### Table of density of states near the Fermi level, density and volume per atom for crystals that contain nitrogen

This entry collects density of states near the Fermi level, density and volume per atom of 14 crystals that contain nitrogen, each obtained with PBE in GPAW 26.7.0.

| crystal | structure | DOS within 0.2 eV of the Fermi level (states/eV per atom) | density (g/cm³) | volume per atom (Å³) |
|---|---|---|---|---|
| TiWCN | R3m | 0.34 | 10.53 | 10.2 |
| HfTi2CN2 | P3m1 | 0.37 | 8.20 | 10.6 |
| Ta2W3CN4 | P3m1 | 0.42 | 15.34 | 10.6 |
| HfMo2N3 | P-3m1 | 0.53 | 10.69 | 10.7 |
| Hf2RuWN4 | Pmmm | 0.56 | 13.19 | 11.0 |
| HfSiCN | P4/mmm | 0.28 | 8.47 | 11.4 |
| ZrHf4N5 | Immm | 0.30 | 12.29 | 11.8 |
| ZrHf2C2N | P3m1 | 0.17 | 10.78 | 12.5 |
| TaN | wurtzite | 0.21 | 12.30 | 13.2 |
| TaWSiN | Pmm2 | 0.38 | 12.61 | 13.4 |
| HfTiN | Cmmm | 0.46 | 9.49 | 14.0 |
| HfN | wurtzite | 0.71 | 10.68 | 15.0 |
| Zr2SeN | P4/mmm | 0.61 | 6.93 | 16.5 |
| Pb2BrN | R-3m | 0.13 | 8.68 | 24.3 |

HfN has the highest density of states near the Fermi level in the table (0.71 states/eV per atom), and Pb2BrN has the lowest density of states near the Fermi level (0.13 states/eV per atom). The table gives no sign of a systematic relation between density of states near the Fermi level and density.

PBE usually gives volumes slightly larger than measured, and so densities slightly too low.